# Calculated formation energy and Young's modulus for crystals that contain arsenic

Here are 11 crystals that contain arsenic with their formation energy and Young's modulus. These values come from PBEsol calculations run in VASP.

```
crystal                formation energy (eV/atom)  Young's modulus (GPa)
AlIn5As4P2 (Pmm2)                          -0.233                  78.24
In3Sb2As (Imm2)                            -0.101                  57.57
Al6Sb3As2P (P31m)                          -0.238                  83.17
Ga2In2Bi3As (Pmm2)                          0.022                  46.87
LiMgAs (half-Heusler)                      -0.739                  89.40
InCdAsTe (R3m)                             -0.251                  50.55
Al5As2P3 (R3m)                             -0.510                 109.84
Al2SbAs (R3m)                              -0.234                  83.62
GeAs3 (Im-3m)                               0.061                 136.43
K2PdAs2 (Cmcm)                             -0.490                  31.36
BeAl2SiAs4 (I-42m)                         -0.291                 115.72
```

If you compare the formation energy column with the Young's modulus column, there is no clear pattern between them in this set.